# Table of lattice parameter a and density for crystals of space group P6_3/mmc that contain phosphorus

This table covers 15 crystals of space group P6_3/mmc that contain phosphorus. Their lattice parameter a and density were obtained from calculations with MACE-MPA-0 in MACE. Unlike the other columns, the mean atomic mass derives from the formula rather than from the calculations.

```
crystal  a (Å)  mean atomic mass (u)  density (g/cm³)
VCoP2    3.166                 42.96              5.8
VP       3.265                 40.96              5.1
WP2      3.276                 81.93              8.4
NiMoP2   3.288                 54.15              6.8
TaP      3.373                105.96             11.6
Ru2P3    3.615                 59.01              6.7
HfP      3.633                104.73              9.7
ZrP      3.667                 61.10              5.4
CrP      3.932                 41.48              4.5
SrCuP    4.079                 60.71              4.8
SrIn2P2  4.160                 75.84              4.7
Li3P     4.244                 12.95              1.5
Li2AuP   4.312                 60.46              6.4
Li2AgP   4.356                 38.18              4.0
Na3P     4.955                 24.99              1.8
```

In most pairs of crystals, the one whose density is higher has the smaller lattice parameter a. One departure from the trend concerns HfP and VCoP2. The density is 9.7 g/cm³ for HfP and 5.8 g/cm³ for VCoP2, while the lattice parameter a is 3.633 Å and 3.166 Å respectively, so the lattice parameter a of HfP is larger. Of all entries, the largest lattice parameter a belongs to Na3P (4.955 Å) and the smallest lattice parameter a to VCoP2 (3.166 Å).